**Calculated maximum atomic spin moment and band gap of crystals of three elements**

This table gives the maximum atomic spin moment and band gap for 6 crystals of three elements. The values come from calculations with PBE0, done in VASP. All structures had first been relaxed with PBE. The mean atomic mass follows directly from the formula. No calculation is needed for it.

\begin{tabular}{lrrr}
\hline
crystal & max. spin moment of an atom (μB) & mean atomic mass (u) & band gap (eV) \\
\hline
MnCdTe2 (R3m) & 4.526 & 106 & 2.08 \\
Gd2TeO2 (I4/mmm) & 6.851 & 95 & 2.44 \\
MgMnTe2 (P-4m2) & 4.463 & 84 & 3.92 \\
MnCdSe2 (R3m) & 4.529 & 81 & 2.05 \\
BiFeO3 (R3c) & 4.132 & 63 & 4.01 \\
MnCdS2 (Cm) & 4.453 & 58 & 3.31 \\
\hline
\end{tabular}

The band gap ranges from 2.05 eV for MnCdSe2 to 4.01 eV for BiFeO3. Most crystals with a larger band gap have a smaller maximum atomic spin moment. The rule is not strict. Gd2TeO2 and MnCdTe2 go against this tendency. The band gap of Gd2TeO2 is larger, 2.44 eV against 2.08 eV. Yet its maximum atomic spin moment is larger, 6.851 μB against 4.526 μB. The mean band gap is 2.48 eV for the 3 crystals that contain cadmium. It is 3.46 eV for the remaining crystals.